Crystals of space group R-3m: band gap and shear modulus

Below are 6 crystals of space group R-3m with their band gap and shear modulus. All values are calculated: PBE, run in GPAW.

| crystal | band gap (eV) | shear modulus (GPa) |
|---|---|---|
| NaYS2 | 2.323 | 29.39 |
| Al3GaH12 | 1.993 | 31.09 |
| NiO | 0.936 | 74.04 |
| SiC | 0.424 | 160.00 |
| ZrTa2B6 | 0.000 | 214.99 |
| Ta2NbB6 | 0.000 | 206.31 |

Crystals with a higher shear modulus mostly have a smaller band gap.